Calculated minimum direct gaps for 13 crystals that contain lithium (WC, Quantum ESPRESSO 7.5). Geometries: taken from a prior relaxation with PBEsol. Mean atomic mass comes straight from the formula, not from the calculations.

```
crystal     structure  minimum direct gap (eV)  mean atomic mass (u)
LiHF2            R-3m                      8.4                  11.5
Li8HfO6           R-3                      5.6                  22.0
LiGeBO4           I-4                      5.0                  22.1
Li8SnO6           R-3                      4.0                  18.0
LiNbO3            R3c                      3.5                  29.6
LiC              Immm                      3.4                   9.5
Li2NbAsO6          R3                      3.0                  27.8
LiO             P-62m                      2.9                  11.5
LiMg2AlSe4      I-42m                      2.7                  49.8
Li2YBiS4         C2/m                      2.4                  55.0
Li2NbBiO6          R3                      1.6                  41.2
LiBiO3           R-3c                      0.7                  52.8
Li2TaVSe6          R3                      0.4                  72.0
```

Most crystals with a larger minimum direct gap have a lower mean atomic mass, but the trend is not strict. Compare Li8HfO6 with LiC: Li8HfO6 has the larger minimum direct gap (5.6 eV against 3.4 eV) but the higher mean atomic mass (22.0 u against 9.5 u). Range of minimum direct gap: from 0.4 eV for Li2TaVSe6 up to 8.4 eV for LiHF2. Taking only the 3 crystals that contain bismuth gives a mean minimum direct gap of 1.6 eV. All other entries give 3.9 eV.